I ran BLYP calculations in the unnamed plane-wave code for 10 crystals of two elements, and the table collects the resulting density and volume per atom. Unlike the other values, the mean atomic mass comes straight from the chemical formula.

```
crystal  structure  density (g/cm³)  mean atomic mass (u)  volume per atom (Å³)
MgC2      P4_2/mnm             2.00                 16.11                  13.3
TiC      rock salt             4.73                 29.94                  10.5
ScAl     CsCl type             3.01                 35.97                  19.9
AlNi     CsCl type             5.71                 42.84                  12.5
ZrC      rock salt             6.35                 51.62                  13.5
MoP        WC type             6.88                 63.46                  15.3
GaAs         I-4m2             5.57                 72.32                  21.6
SnAs     rock salt             6.06                 96.82                  26.5
YSb      rock salt             5.57                105.33                  31.4
NiPt        P4/mmm            14.85                126.89                  14.2
```

Crystals with a larger volume per atom mostly turn out to have a higher mean atomic mass as well. The rule does not hold for GaAs compared with NiPt. Its volume per atom is larger (21.6 Å³ versus 14.2 Å³), but its mean atomic mass is lower (72.32 u versus 126.89 u). The largest volume per atom in the table belongs to YSb, at 31.4 Å³, and the smallest to TiC, at 10.5 Å³. The 3 crystals that contain carbon have a mean volume per atom of 12.4 Å³, the others one of 20.2 Å³.